# Calculated ionisation energy, band gap and electron affinity for films that contain tellurium

Below are ionisation energy, band gap and electron affinity of 9 films that contain tellurium. They come from revPBE calculations run in SIESTA. Before these calculations, the structures had been relaxed with PBEsol.

\begin{tabular}{lrrrrr}
\hline
crystal & crystal structure & film & ionisation energy (eV) & band gap (eV) & electron affinity (eV) \\
\hline
Mg6Te5Se(10-10) & P-3m1 & 7.1 Å & 3.902 & 1.1 & 2.8 \\
Cd3TeSeS(11-20) & P3m1 & 4.3 Å & 5.577 & 2.4 & 3.2 \\
CdHgTeS(11-20) & R3m & 4.4 Å & 5.356 & 2.1 & 3.2 \\
Pb5Te3Se2(010) & C2/m & 9.5 Å & 4.357 & 0.9 & 3.5 \\
Ge2Sb2Te5(010) & Cm & 6.0 Å & 4.101 & 0.5 & 3.6 \\
ZnHgTeSe(11-20) & R3m & 6.5 Å & 5.200 & 1.4 & 3.8 \\
GeTe(11-20) & R3m & 12.5 Å & 4.442 & 0.6 & 3.8 \\
AgInTe2(11-20) & R3m & 8.8 Å & 4.336 & 0.2 & 4.1 \\
Pb4TeSe3(100) & C2/m & 7.1 Å & 4.903 & 0.3 & 4.6 \\
\hline
\end{tabular}

The largest band gap belongs to Cd3TeSeS(11-20). The smallest belongs to AgInTe2(11-20). On the whole, the band gap drops as the electron affinity rises. The tendency does not hold for ZnHgTeSe(11-20) and Pb5Te3Se2(010). ZnHgTeSe(11-20) has a larger electron affinity (3.8 eV vs. 3.5 eV). Its band gap is nonetheless larger (1.4 eV vs. 0.9 eV).